Here we gather the calculated surface energy and band gap of 10 films with (010) faces that contain hydrogen. Every value was obtained with PBEsol using Quantum ESPRESSO.

| crystal | crystal structure | film | surface energy (J/m²) | band gap (eV) |
|---|---|---|---|---|
| NaLiH4N2(010) | Fdd2 | 8.4 Å | 0.213 | 2.3 |
| AlH3(010) | Pnnm | 3.7 Å | 0.514 | 3.1 |
| KHS(010) | P2_1/m | 12.2 Å | 0.228 | 3.1 |
| TaVH(010) | Cm | 4.8 Å | 2.864 | 0.0 |
| NaAgH2F4(010) | C2/m | 5.3 Å | 0.222 | 2.9 |
| GaHO2(010) | Pnma | 6.0 Å | 1.127 | 3.0 |
| NaHO(010) | P2_1/m | 6.7 Å | 0.407 | 2.7 |
| CaH2(010) | Pnma | 8.8 Å | 0.763 | 3.0 |
| LiHC2O2(010) | P-1 | 4.7 Å | 0.282 | 2.8 |
| BaH2(010) | Pnma | 8.2 Å | 0.527 | 2.5 |

Knowing the surface energy of a crystal in this table tells us little about its band gap, since the two are not related in any evident way.